For 10 crystals of space group Pmm2 that contain lead, band gap, formation energy, density and lattice parameter a were computed at the LDA level using VASP and are summarized in the table.

```
crystal      band gap (eV)  formation energy (eV/atom)  density (g/cm³)  a (Å)
Si3Sn4Pb              0.00                      0.2010             5.51   4.30
ZrRuPb2O6             0.00                     −2.0306             9.00   3.99
SnPbTeS               0.00                     −0.3559             6.92   4.26
Mg3Ag4Pt4Pb           0.00                     −0.2376            11.66   5.19
Cu3Ag3Pb2             0.00                      0.1667            11.41   4.38
NbPb2BiO6             1.24                     −1.9329             8.39   3.87
Zr2SnPbO6             1.49                     −2.8073             7.19   4.05
LaNbPb2O6             1.64                     −2.4948             7.49   3.93
ZrTi2Pb3O9            1.91                     −2.7211             8.18   3.94
TiSnPb2O6             2.31                     −2.2045             8.80   3.97
```

Among the listed crystals, lattice parameter a is largest for Mg3Ag4Pt4Pb (5.19 Å) and smallest for NbPb2BiO6 (3.87 Å). In most cases the lattice parameter a is smaller where the band gap is larger. TiSnPb2O6 deviates from this trend: its band gap (2.31 eV) exceeds that of NbPb2BiO6 (1.24 eV), yet its lattice parameter a (3.97 Å) is larger than that of NbPb2BiO6 (3.87 Å).